### Minimum direct gap, density and mean nearest-neighbour distance for a set of crystals that contain aluminium

Below you will find 14 crystals that contain aluminium, together with their minimum direct gap, density and mean nearest-neighbour distance. These numbers were calculated using VASP 6.6.1 and TPSS. The mean atomic mass is included for comparison. It follows from the formula rather than from the calculations.

| crystal | minimum direct gap (eV) | mean atomic mass (u) | density (g/cm³) | mean nearest-neighbour distance (Å) |
|---|---|---|---|---|
| Rb2KAlF6 (Fm-3m) | 6.9 | 35 | 3.406 | 2.17 |
| AlN (wurtzite) | 4.1 | 20 | 3.231 | 1.90 |
| AlBiO3 (R3m) | 2.8 | 57 | 8.443 | 1.96 |
| ScAlN2 (R-3m) | 2.6 | 25 | 4.168 | 2.12 |
| GaAlP2 (R3m) | 2.0 | 40 | 3.189 | 2.37 |
| Al2InP3 (I-4m2) | 1.9 | 44 | 3.238 | 2.41 |
| AlBP2 (R3m) | 1.6 | 25 | 2.566 | 2.09 |
| Al2GaInP4 (Amm2) | 1.5 | 45 | 3.425 | 2.39 |
| Al2InAs3 (I-4m2) | 1.1 | 66 | 4.350 | 2.51 |
| AlGa2As3 (I-4m2) | 0.9 | 65 | 4.650 | 2.47 |
| Al2InSb3 (I-4m2) | 0.9 | 89 | 4.658 | 2.72 |
| Al3GaFe2 (C2) | 0.7 | 44 | 5.743 | 2.49 |
| Al3Sb2P (P3m1) | 0.5 | 59 | 3.694 | 2.53 |
| AlGaSbP (Pmm2) | 0.5 | 62 | 4.168 | 2.48 |

The mean nearest-neighbour distance and the minimum direct gap tend to move in opposite directions in this table, although not without exception. Compare Al2InSb3 with AlGaSbP. Although Al2InSb3 has the larger mean nearest-neighbour distance of the two (2.72 Å and 2.48 Å), its minimum direct gap of 0.9 eV is larger than the 0.5 eV of AlGaSbP. The 3 crystals that contain antimony have a mean minimum direct gap of 0.6 eV, while the rest have a mean of 2.4 eV. Look at Al2InP3 1.9 eV, Al2InAs3 1.1 eV, Al2InSb3 0.9 eV. Here one element is replaced by the next one down its group each time, and the minimum direct gap goes down with every step.